For 11 crystals of space group Pmmn, the volume per atom and density were calculated with PET-OMAD-S using UPET 0.3.1. The results are tabulated below. The mean atomic mass was added from the formula and did not come from the calculations.

| crystal | mean atomic mass (u) | volume per atom (Å³) | density (g/cm³) |
|---|---|---|---|
| V2O5 | 25.98 | 12.843 | 3.4 |
| Cu2AuSn | 110.69 | 15.404 | 11.9 |
| Nb2O5 | 37.97 | 13.936 | 4.5 |
| ScTaZnAs | 91.55 | 18.163 | 8.4 |
| NaCd | 67.70 | 23.919 | 4.7 |
| CaCu2O3 | 35.86 | 12.083 | 4.9 |
| AgPt | 151.48 | 15.741 | 16.0 |
| Cs3AuGe4 | 110.78 | 35.043 | 5.2 |
| Ta2O5 | 63.13 | 13.776 | 7.6 |
| HfNbN2 | 74.85 | 10.883 | 11.4 |
| TaAsP | 95.62 | 15.268 | 10.4 |

The density was highest for AgPt (16.0 g/cm³) and lowest for V2O5 (3.4 g/cm³). Crystals with a higher density mostly had a higher mean atomic mass as well. HfNbN2 and Cs3AuGe4 were one exception. Although HfNbN2 had the higher density (11.4 g/cm³, against 5.2 g/cm³ for Cs3AuGe4), its mean atomic mass of 74.85 u was lower than the 110.78 u of Cs3AuGe4. Although the atoms of Cs3AuGe4 were heavier on average, it was the less dense of the two. Its volume per atom was 35.043 Å³, compared with 10.883 Å³ for HfNbN2, and density is mean atomic mass divided by volume per atom. That explained it fully. The density increased steadily down the group: V2O5 3.4 g/cm³, Nb2O5 4.5 g/cm³, Ta2O5 7.6 g/cm³.